Calculated formation energy, elastic constant C44 and shear modulus of crystals that contain sulfur

The table lists the formation energy, elastic constant C44 and shear modulus of 9 crystals that contain sulfur, as calculated with PET-MAD-S 1.6 in UPET. Unlike the other columns, the mean atomic mass follows from the formula alone.

<table>
<tr><th>crystal</th><th>formation energy (eV/atom)</th><th>C44 (GPa)</th><th>shear modulus (GPa)</th><th>mean atomic mass (u)</th></tr>
<tr><td>MoTeS (F-43m)</td><td>−0.655</td><td>19</td><td>12</td><td>85.20</td></tr>
<tr><td>Cd4TeSeS2 (P-4m2)</td><td>−0.727</td><td>23</td><td>16</td><td>90.04</td></tr>
<tr><td>Zn2SeS (P3m1)</td><td>−0.934</td><td>28</td><td>32</td><td>60.45</td></tr>
<tr><td>NbGaS4 (R-3m)</td><td>−0.519</td><td>21</td><td>27</td><td>48.48</td></tr>
<tr><td>PtSn3S8 (R-3m)</td><td>−0.514</td><td>28</td><td>29</td><td>67.31</td></tr>
<tr><td>YS (rock salt)</td><td>−2.311</td><td>21</td><td>42</td><td>60.48</td></tr>
<tr><td>In2TeS2 (I4_1md)</td><td>−0.665</td><td>13</td><td>12</td><td>84.27</td></tr>
<tr><td>Mg5Te4S (I4/mmm)</td><td>−1.090</td><td>33</td><td>30</td><td>66.40</td></tr>
<tr><td>Hg4Te3S (P-4m2)</td><td>−0.196</td><td>16</td><td>11</td><td>152.15</td></tr>
</table>

The highest elastic constant C44 in the table is found for Mg5Te4S (33 GPa), the lowest for In2TeS2 (13 GPa). Crystals with a higher elastic constant C44 mostly have a higher shear modulus as well. An exception is seen for PtSn3S8 and YS: PtSn3S8 has the higher elastic constant C44 of the two (28 GPa against 21 GPa), yet its shear modulus is lower (29 GPa against 42 GPa).